Defect formation energy, maximum gap near the Fermi level and outward shift of the neighbours of point defects in crystals that contain magnesium, computed values

Listed here are 13 point defects in crystals that contain magnesium together with their defect formation energy, maximum gap near the Fermi level and outward shift of the neighbours, which were computed with r2SCAN using the unnamed code.

| crystal | crystal structure | defect | defect formation energy (eV) | max. gap near the Fermi level (eV) | mean outward shift of neighbours (Å) |
|---|---|---|---|---|---|
| NaMgAs | P4/nmm | Mg vacancy, cell of 47 atoms | 3.44 | 1.684 | 0.1 |
| MgS | P3m1 | S-on-Mg antisite (site 7 of 8), cell of 64 atoms | 8.93 | 1.189 | 0.1 |
| Mg3Cd3Te2S4 | Pm | Cd-on-Mg antisite (site 1 of 3), cell of 48 atoms | 1.42 | 1.424 | 0.1 |
| MgCd5S6 | P3m1 | Cd-on-Mg antisite, cell of 48 atoms | 1.65 | 1.806 | 0.1 |
| MgTiO3 | C2/m | O vacancy (4-fold site), cell of 29 atoms | 6.01 | 2.629 | 0.0 |
| MgBe2As2 | P-3m1 | Be vacancy, cell of 44 atoms | 1.34 | 0.793 | 0.0 |
| Mg2ZnO3 | P-3m1 | Zn-on-Mg antisite, cell of 24 atoms | 2.86 | 3.408 | 0.0 |
| Mg2ZrTiS6 | R3 | Mg-on-Zr antisite, cell of 40 atoms | 4.34 | 1.328 | 0.0 |
| MgZnO2 | R-3m | O vacancy (next to 6 Mg), cell of 31 atoms | 7.30 | 1.037 | 0.0 |
| MgO | wurtzite | O vacancy, cell of 47 atoms | 6.70 | 2.412 | 0.0 |
| Mg2SnPbSe4 | Pmm2 | Se vacancy (site 3 of 4), cell of 31 atoms | 2.63 | 0.325 | -0.1 |
| MgZn3Se2S2 | P3m1 | Zn-on-Mg antisite, cell of 32 atoms | 1.36 | 2.065 | -0.1 |
| MgZn2Te3 | Cm | Mg vacancy (site 1 of 2), cell of 35 atoms | 3.81 | 1.754 | -0.2 |

No evident connection between the maximum gap near the Fermi level and the defect formation energy emerges from these data. Averaged over the 4 entries that contain oxygen, the maximum gap near the Fermi level is 2.372 eV, compared with 1.374 eV for the rest.